For this exercise we took 8 crystals of three elements and calculated their degree of spin polarisation near the Fermi level, net spin moment per atom and density of states near the Fermi level with LDA, using VASP. The results are in the table. As a first step, done beforehand, the crystal structures had been relaxed with PBEsol. Note for beginners: the mean atomic mass was obtained from the chemical formula alone, not from the calculations.

| crystal | structure | degree of spin polarisation (%) | net moment per atom (μB) | DOS within 0.2 eV of the Fermi level (states/eV per atom) | mean atomic mass (u) |
|---|---|---|---|---|---|
| Mn2Ni3Pt3 | P4mm | 24.2 | 1.06 | 1.1 | 108.9 |
| MnAl2Fe | P4/mmm | 50.4 | 0.59 | 0.9 | 41.2 |
| Co4NiGe | P-6m2 | 66.5 | 0.80 | 1.4 | 61.2 |
| Fe2CoRh | Cmmm | 56.4 | 2.06 | 1.1 | 68.4 |
| Fe4Co3Pt | Im-3m | 74.3 | 2.05 | 1.3 | 74.4 |
| AlFe3H | Pm-3m | 58.7 | 1.19 | 1.0 | 39.1 |
| Mn2FeSn | Ama2 | 29.0 | 1.23 | 0.9 | 71.1 |
| NbMnSi2 | Pmn2_1 | 1.0 | 0.25 | 0.6 | 51.0 |

Looking down the degree of spin polarisation near the Fermi level column, we found the largest value for Fe4Co3Pt (74.3 %) and the smallest for NbMnSi2 (1.0 %). Next we compared the density of states near the Fermi level with the degree of spin polarisation near the Fermi level. Crystals with a higher density of states near the Fermi level mostly had a higher degree of spin polarisation near the Fermi level as well, though not in every case. Not all crystals followed this. Compared with MnAl2Fe, Mn2Ni3Pt3 had a higher density of states near the Fermi level, 1.1 states/eV per atom against 0.9 states/eV per atom, and still a lower degree of spin polarisation near the Fermi level, 24.2 % against 50.4 %. We split the table into two groups. The 4 crystals that contain manganese had a mean degree of spin polarisation near the Fermi level of 26.1 %, and the rest had a mean of 64.0 %.